# Results for selenium vacancies in crystals that contain sulfur: defect formation energy and gap between filled and empty levels

The table lists the calculated defect formation energy and gap between filled and empty levels of 11 selenium vacancies in crystals that contain sulfur. All values were obtained with r2SCAN+D3(BJ) in VASP.

| crystal | crystal structure | defect | defect formation energy (eV) | gap between filled and empty levels (eV) |
|---|---|---|---|---|
| WMo3Se6S2 | Cm | Se vacancy (site 5 of 6), cell of 23 atoms | 3.216 | 0.17 |
| Zr2Hf3Se7S3 | P3m1 | Se vacancy (site 2 of 7), cell of 44 atoms | 3.563 | 0.00 |
| Mo2Se3S | P3m1 | Se vacancy (site 3 of 3), cell of 23 atoms | 3.174 | 0.10 |
| WMoSe2S2 | P3m1 | Se vacancy (site 1 of 4), cell of 35 atoms | 2.927 | 0.32 |
| Sn2SeS3 | Cm | Se vacancy (site 2 of 2), cell of 23 atoms | 1.762 | 0.79 |
| W3MoSe7S | P3m1 | Se vacancy (site 2 of 7), cell of 35 atoms | 3.189 | 0.63 |
| Sb6Te4Se4S | Cm | Se vacancy (3-fold site), cell of 29 atoms | 1.554 | 0.61 |
| PtSnSe2S2 | P3m1 | Se vacancy (next to 3 Sn), cell of 23 atoms | 1.539 | 0.96 |
| Hf5Se9S | P3m1 | Se vacancy (site 5 of 9), cell of 44 atoms | 4.186 | 0.00 |
| MoSeS | P-6m2 | Se vacancy, cell of 23 atoms | 2.923 | 0.39 |
| WSeS | Pm | Se vacancy (site 2 of 4), cell of 23 atoms | 3.235 | 0.39 |

Although the defect formation energies of the Se vacancy in WMo3Se6S2 and the Se vacancy in W3MoSe7S are almost equal, at 3.216 eV and 3.189 eV, their gaps between filled and empty levels are clearly different, at 0.17 eV and 0.63 eV. In general, a higher defect formation energy is accompanied by a smaller gap between filled and empty levels. An exception to this trend is the Se vacancy in WSeS: its defect formation energy is higher than that of the Se vacancy in Mo2Se3S (3.235 eV vs 3.174 eV), yet its gap between filled and empty levels is larger (0.39 eV vs 0.10 eV). Only neutral defects were considered, with energies referenced to the pure elements as the source and sink of atoms.